## Calculated electron affinity, band gap, mean nearest-neighbour distance and surface energy for films that contain indium

For this table I ran VASP with PBE on 11 films that contain indium and took their electron affinity, band gap, mean nearest-neighbour distance and surface energy from the output.

```json
[
  {"crystal": "In2AsN(11-20)", "crystal structure": "P3m1", "film": "5.9 Å", "electron affinity (eV)": 4.61, "band gap (eV)": 0.3, "mean nearest-neighbour distance (Å)": 2.2690, "surface energy (J/m²)": 0.362},
  {"crystal": "GaIn2As2N(100)", "crystal structure": "I-4m2", "film": "4.0 Å", "electron affinity (eV)": 4.33, "band gap (eV)": 0.3, "mean nearest-neighbour distance (Å)": 2.2775, "surface energy (J/m²)": 0.390},
  {"crystal": "Ga2InP3(110)", "crystal structure": "Cmc2_1", "film": "3.9 Å", "electron affinity (eV)": 3.52, "band gap (eV)": 2.1, "mean nearest-neighbour distance (Å)": 2.3455, "surface energy (J/m²)": 0.470},
  {"crystal": "AlGaInP3(11-20)", "crystal structure": "P3m1", "film": "4.0 Å", "electron affinity (eV)": 3.68, "band gap (eV)": 2.0, "mean nearest-neighbour distance (Å)": 2.3458, "surface energy (J/m²)": 0.538},
  {"crystal": "InCuSe2(100)", "crystal structure": "Pmn2_1", "film": "8.3 Å", "electron affinity (eV)": 4.51, "band gap (eV)": 0.4, "mean nearest-neighbour distance (Å)": 2.4563, "surface energy (J/m²)": 0.262},
  {"crystal": "Al2In3SbAs4(11-20)", "crystal structure": "R3m", "film": "4.3 Å", "electron affinity (eV)": 3.66, "band gap (eV)": 1.6, "mean nearest-neighbour distance (Å)": 2.5390, "surface energy (J/m²)": 0.358},
  {"crystal": "In4SeS5(100)", "crystal structure": "C2", "film": "19.5 Å", "electron affinity (eV)": 5.51, "band gap (eV)": 0.5, "mean nearest-neighbour distance (Å)": 2.5772, "surface energy (J/m²)": 0.325},
  {"crystal": "In3Sb2As(100)", "crystal structure": "Imm2", "film": "4.6 Å", "electron affinity (eV)": 3.74, "band gap (eV)": 1.2, "mean nearest-neighbour distance (Å)": 2.7070, "surface energy (J/m²)": 0.303},
  {"crystal": "Ga2InSb3(010)", "crystal structure": "Imm2", "film": "20.2 Å", "electron affinity (eV)": 4.22, "band gap (eV)": 0.2, "mean nearest-neighbour distance (Å)": 2.7138, "surface energy (J/m²)": 0.426},
  {"crystal": "GaInSb2(11-20)", "crystal structure": "R3m", "film": "11.4 Å", "electron affinity (eV)": 4.07, "band gap (eV)": 0.5, "mean nearest-neighbour distance (Å)": 2.7286, "surface energy (J/m²)": 0.373},
  {"crystal": "AlGaIn2Sb4(11-20)", "crystal structure": "R3m", "film": "6.8 Å", "electron affinity (eV)": 4.47, "band gap (eV)": 0.2, "mean nearest-neighbour distance (Å)": 2.7534, "surface energy (J/m²)": 0.415}
]
```

There is a loose tendency for crystals with a larger electron affinity to have a smaller band gap. Compare In4SeS5(100) with Ga2InSb3(010). The electron affinity of In4SeS5(100) is 5.51 eV, that of Ga2InSb3(010) 4.22 eV, but the band gap of In4SeS5(100), 0.5 eV, is larger than that of Ga2InSb3(010), 0.2 eV. Take AlGaInP3(11-20) and In3Sb2As(100): the electron affinity hardly differs (3.68 eV against 3.74 eV), while the band gap goes from 2.0 eV to 1.2 eV.